I calculated the mean nearest-neighbour distance, density, maximum zone-centre phonon frequency without LO shift and minimum optical phonon frequency of 10 crystals of space group Cmc2_1 with PET-OMat-S in UPET, and the results are in the table below.

```
crystal    mean nearest-neighbour distance (Å)  density (g/cm³)  max. phonon at Γ, no LO shift (cm⁻¹)  min. optical phonon at Γ (cm⁻¹)
CsKTe3                                  3.1998              4.2                                 156.3                             23.4
Ag2SnTe3                                2.7985              5.8                                 176.2                             19.1
LaTaSe4                                 2.6109              6.6                                 235.2                            -75.8
Ba2PbP2                                 2.9493              5.5                                 249.4                             37.5
MgCd2Se2S                               2.5511              4.4                                 325.7                             39.7
ZrTi3Si4                                2.5072              4.6                                 455.2                            137.9
MoP2                                    2.2842              5.9                                 498.8                            181.4
Sc2AlN3                                 1.9744              3.5                                 693.2                            220.3
MoCS                                    1.9022              6.5                                 731.9                            203.5
TaVO4                                   1.9422              6.5                                 958.7                            -68.5
```

The mean nearest-neighbour distance and the maximum zone-centre phonon frequency without LO shift mostly move in opposite directions here: when the mean nearest-neighbour distance is larger, the maximum zone-centre phonon frequency without LO shift tends to be lower. This does not hold for Ba2PbP2 and Ag2SnTe3. Although Ba2PbP2 has a larger mean nearest-neighbour distance, 2.9493 Å against 2.7985 Å, its maximum zone-centre phonon frequency without LO shift of 249.4 cm⁻¹ is higher than the 176.2 cm⁻¹ of Ag2SnTe3. The smallest mean nearest-neighbour distance belongs to MoCS, at 1.9022 Å. The largest belongs to CsKTe3, at 3.1998 Å.

In the phonon table, a negative frequency stands for an imaginary one. It means the structure is not stable in this form.